The table below lists the gap between filled and empty levels and substitution energy of 18 sodium-doped crystals, all calculated with PBEsol in GPAW.

| crystal | crystal structure | defect | gap between filled and empty levels (eV) | substitution energy (eV) |
|---|---|---|---|---|
| CaTiSiO5 | C2/c | Na-doped, cell of 32 atoms | 0.22 | 5.1 |
| CaMgC2N4 | C2/m | Na-doped, cell of 32 atoms | 0.00 | 3.8 |
| Ca2ZnP2 | I4/mmm | Na-doped, cell of 25 atoms | 0.00 | 2.2 |
| SrGaGeH | P3m1 | Na-doped, cell of 36 atoms | 0.00 | 2.1 |
| LiC | Immm | Na-doped, cell of 32 atoms | 3.32 | 0.8 |
| Cu2ZnSnSe4 | I-42m | Na-doped, cell of 32 atoms | 0.00 | 0.7 |
| KBrO4 | I4_1/a | Na-doped, cell of 24 atoms | 3.15 | 0.7 |
| K2SnCl6 | P2_1/c | Na-doped, cell of 36 atoms | 2.90 | 0.7 |
| KCl | rock salt | Na-doped, cell of 32 atoms | 5.10 | 0.5 |
| K3LiGe4 | Pnma | Na-doped, cell of 32 atoms | 0.97 | 0.4 |
| KNbO3 | R3m | Na-doped, cell of 35 atoms | 2.12 | 0.3 |
| K3Au3Sb2 | R-3m | Na-doped, cell of 32 atoms | 0.83 | 0.3 |
| K4HgP2 | R-3m | Na-doped, cell of 28 atoms | 0.96 | 0.3 |
| LiBr | wurtzite | Na-doped, cell of 36 atoms | 4.71 | 0.2 |
| CdAs2 | I4_122 | Na-doped, cell of 24 atoms | 0.00 | 0.1 |
| LiBiCl6 | R-3 | Na-doped, cell of 32 atoms | 0.80 | 0.0 |
| InCdAgSe3 | Cm | Na-doped, cell of 36 atoms | 0.00 | -0.1 |
| LuAgO2 | R-3m | Na-doped, cell of 28 atoms | 2.26 | -1.8 |

Averaged over the 3 crystals that contain calcium, the gap between filled and empty levels is 0.07 eV, while the remaining crystals average 1.81 eV. Within this table, the substitution energy and the gap between filled and empty levels show no clear relation to each other.